Calculated band gap, electron affinity and ionisation energy of films with (11-20) faces that contain nitrogen

The values in the table were not taken from experiment but calculated with PBE+D3(BJ) in GPAW 26.7.0: they gave the band gap, electron affinity and ionisation energy of 9 films with (11-20) faces that contain nitrogen. All crystal structures had been relaxed beforehand with PBEsol.

| crystal | crystal structure | film | band gap (eV) | electron affinity (eV) | ionisation energy (eV) |
|---|---|---|---|---|---|
| Ga2AsN(11-20) | R3m | 3.6 Å | 0.64 | 3.9 | 4.6 |
| GaIn2AsN2(11-20) | P3m1 | 7.2 Å | 0.30 | 4.3 | 4.6 |
| GaInAsN(11-20) | P3m1 | 7.5 Å | 0.63 | 4.4 | 5.0 |
| AlGa2P2N(11-20) | P3m1 | 5.5 Å | 0.60 | 4.7 | 5.3 |
| Ga2PN(11-20) | P3m1 | 7.0 Å | 1.16 | 4.1 | 5.3 |
| ZnPbPN(11-20) | P3m1 | 3.8 Å | 0.61 | 4.7 | 5.3 |
| GaInN2(11-20) | P3m1 | 8.4 Å | 0.79 | 4.6 | 5.4 |
| GaAlN2(11-20) | P3m1 | 4.7 Å | 1.67 | 3.8 | 5.5 |
| Al2PN(11-20) | R3m | 3.5 Å | 2.68 | 3.2 | 5.9 |

Taking only the 3 crystals that contain aluminium, we obtained a mean electron affinity of 3.9 eV, compared with 4.3 eV for all others. The table showed a tendency for the electron affinity to be smaller in crystals whose band gap was larger. This did not hold for ZnPbPN(11-20) and GaIn2AsN2(11-20). Although the band gap was larger for ZnPbPN(11-20) (0.61 eV) than for GaIn2AsN2(11-20) (0.30 eV), the electron affinity of ZnPbPN(11-20) (4.7 eV) was larger than that of GaIn2AsN2(11-20) (4.3 eV).